For this exercise, the band gap, density and mean nearest-neighbour distance of 8 crystals that contain zinc were calculated with r2SCAN, using VASP 6.6.1, and collected in the table below. We obtained the mean atomic mass from the formula of each crystal, not from the calculations. Calculations of this kind did not show whether all of these crystals can be made, and some of them exist only on paper.

| crystal | mean atomic mass (u) | band gap (eV) | density (g/cm³) | mean nearest-neighbour distance (Å) |
|---|---|---|---|---|
| KZnP (P6_3/mmc) | 45.2 | 1.4 | 3.1 | 2.715 |
| Zn3Se2S (P-3m1) | 64.4 | 0.0 | 6.0 | 2.603 |
| Zn2Ge (antifluorite) | 67.8 | 0.0 | 6.4 | 2.582 |
| ZnHgSe2 (P6_3mc) | 106.0 | 0.2 | 6.8 | 2.513 |
| Hf2ZnIN3 (P4/mmm) | 84.5 | 0.0 | 9.4 | 2.281 |
| ZnMoN2 (P3m1) | 47.3 | 0.0 | 7.8 | 2.086 |
| ScZn4InO7 (P6_3/mmc) | 41.0 | 1.8 | 5.5 | 1.986 |
| ZnAl2GeO6 (P4/mmm) | 28.8 | 0.0 | 4.6 | 1.954 |

As a rule, though not without exceptions, the crystals with the higher mean atomic mass were also those with the higher density. Comparing Zn2Ge with ZnMoN2 gave a counterexample. The mean atomic mass of Zn2Ge, 67.8 u, was higher than that of ZnMoN2, 47.3 u, whereas its density, 6.4 g/cm³, was lower than the 7.8 g/cm³ found for ZnMoN2. The heavier atoms of Zn2Ge would have raised its density, yet it was less dense than ZnMoN2. This was because each atom of Zn2Ge occupied more space, 17.673 Å³ against 10.111 Å³. Mean atomic mass divided by volume per atom gives the density, so the volume difference decided it. Reading down the column, we found the highest density for Hf2ZnIN3 (9.4 g/cm³) and the lowest density for KZnP (3.1 g/cm³).